For 8 crystals that contain indium, the minimum optical phonon frequency and density were calculated with revPBE+D3(BJ) using VASP and are given below.

| crystal | structure | min. optical phonon at Γ (cm⁻¹) | density (g/cm³) |
|---|---|---|---|
| GaInN2 | P-4m2 | 141.25 | 6.55 |
| AlInSbP | Pmm2 | 59.27 | 4.60 |
| In2TeSe | R3m | 35.96 | 5.73 |
| GaInP2 | P-4m2 | 73.82 | 4.56 |
| NaIn2 | cubic Laves | 12.87 | 5.20 |
| InCuO2 | P6_3/mmc | 32.10 | 6.27 |
| GaInAs2 | P-4m2 | 50.93 | 5.48 |
| AlInBiP | Pmm2 | 15.74 | 5.68 |

With 6.55 g/cm³, the density of GaInN2 is the highest in the table. That of GaInP2, 4.56 g/cm³, is the lowest. The minimum optical phonon frequency shows no clear dependence on the density among these crystals. No steady trend in the density is seen along the series GaInN2 6.55 g/cm³, GaInP2 4.56 g/cm³, GaInAs2 5.48 g/cm³, in which a single element moves down its group. A mean density of 4.95 g/cm³ is found for the 3 crystals that contain phosphorus. The others average 5.85 g/cm³.